On the linear thermal expansion coefficient at 300 K, product of resistivity and mean free path and Drude plasma energy of crystals of space group Fm-3m

For 13 crystals of space group Fm-3m, the linear thermal expansion coefficient at 300 K, product of resistivity and mean free path and Drude plasma energy were calculated with PBEsol using VASP, and the results are gathered in the following table.

| crystal | linear thermal expansion at 300 K (×10⁻⁶/K) | resistivity × mean free path (×10⁻¹⁶ Ω m²) | Drude plasma energy (eV) |
|---|---|---|---|
| Nb3Mo | 6.6 | 4.9 | 8.755 |
| Ta3W | 6.0 | 4.9 | 8.552 |
| Ta3Mo | 6.3 | 4.9 | 8.474 |
| Ta3V | 7.2 | 4.1 | 8.243 |
| V3W | 6.8 | 4.1 | 8.000 |
| V3Cr | 7.6 | 4.0 | 7.838 |
| WMo3 | 4.8 | 7.0 | 7.793 |
| TaV3 | 8.1 | 3.8 | 7.727 |
| W3Mo | 4.6 | 7.9 | 7.553 |
| TaMo3 | 4.9 | 7.4 | 7.402 |
| TaW3 | 4.5 | 8.7 | 7.298 |
| VW3 | 4.7 | 8.6 | 7.094 |
| VCr3 | 6.2 | 6.6 | 6.726 |

Of all the crystals listed, TaV3 shows the largest linear thermal expansion coefficient at 300 K (8.1 ×10⁻⁶/K), while the smallest linear thermal expansion coefficient at 300 K belongs to TaW3 (4.5 ×10⁻⁶/K). On the whole, crystals with a larger product of resistivity and mean free path tend to have a smaller linear thermal expansion coefficient at 300 K, although the tendency is not without exceptions.

An exception can be seen in TaMo3 compared with WMo3, since TaMo3 has a larger product of resistivity and mean free path (7.4 ×10⁻¹⁶ Ω m² as opposed to 7.0 ×10⁻¹⁶ Ω m²) but a larger linear thermal expansion coefficient at 300 K (4.9 ×10⁻⁶/K as opposed to 4.8 ×10⁻⁶/K). Taken as a group, the 6 crystals that contain tungsten show a mean linear thermal expansion coefficient at 300 K of 5.2 ×10⁻⁶/K, compared with 6.7 ×10⁻⁶/K for the others.